# Work function, mean nearest-neighbour distance and density of states near the Fermi level in a set of films with (11-20) faces that contain rhodium

For 7 films with (11-20) faces that contain rhodium, the work function, mean nearest-neighbour distance and density of states near the Fermi level were calculated with PBE using Quantum ESPRESSO. The results are collected in the following table.

| crystal | crystal structure | film | work function (eV) | mean nearest-neighbour distance (Å) | DOS within 0.2 eV of the Fermi level (states/eV per atom) |
|---|---|---|---|---|---|
| Rh(11-20) | hcp | 5.5 Å | 4.66 | 2.6064 | 2.09 |
| PtRh(11-20) | R-3m | 6.9 Å | 4.91 | 2.6438 | 1.99 |
| PdRh2(11-20) | – | 8 Å, Pd at the surface | 4.77 | 2.6744 | 1.94 |
| Rh2Mo(11-20) | – | 8 Å, Mo at the surface | 4.03 | 2.5993 | 1.76 |
| RhRu(11-20) | R-3m | 4.0 Å | 4.45 | 2.5230 | 1.61 |
| CuRh(11-20) | WC type | 6.7 Å | 4.61 | 2.5502 | 1.49 |
| CoRh(11-20) | WC type | 4.0 Å | 4.48 | 2.4104 | 1.33 |

Of all crystals listed, PtRh(11-20) shows the largest work function (4.91 eV). At the other end of the range stands Rh2Mo(11-20), with 4.03 eV. Crystals with a larger mean nearest-neighbour distance tend to have a larger work function as well, although the relation is not strict. A counterexample is provided by Rh2Mo(11-20) and CoRh(11-20). The former has the larger mean nearest-neighbour distance, 2.5993 Å as opposed to 2.4104 Å, but the smaller work function, 4.03 eV as opposed to 4.48 eV.